Crystals that contain magnesium compared by densities of states near the Fermi level

This table gives the densities of states near the Fermi level of 6 crystals that contain magnesium. The figures were calculated, using MS2 within GPAW. The crystal structures had been relaxed beforehand with a different method, r2SCAN. The mean atomic mass in the table is not a calculated result. It follows directly from the chemical formula.

```
crystal              DOS within 0.2 eV of the Fermi level (states/eV per atom)  mean atomic mass (u)
LaMg (CsCl type)                                                          1.04                  81.6
La2Mg3Cd5 (Amm2)                                                          0.67                  91.3
Y2Mg3Cd5 (Amm2)                                                           0.52                  81.3
MgIr2Ge (Heusler)                                                         0.31                 120.3
MgAlIr2 (Heusler)                                                         0.29                 108.9
MgZn2 (cubic Laves)                                                       0.23                  51.7
```

The density of states near the Fermi level and the mean atomic mass show no obvious connection across these crystals. Of the crystals listed, LaMg has the highest density of states near the Fermi level (1.04 states/eV per atom) and MgZn2 the lowest (0.23 states/eV per atom).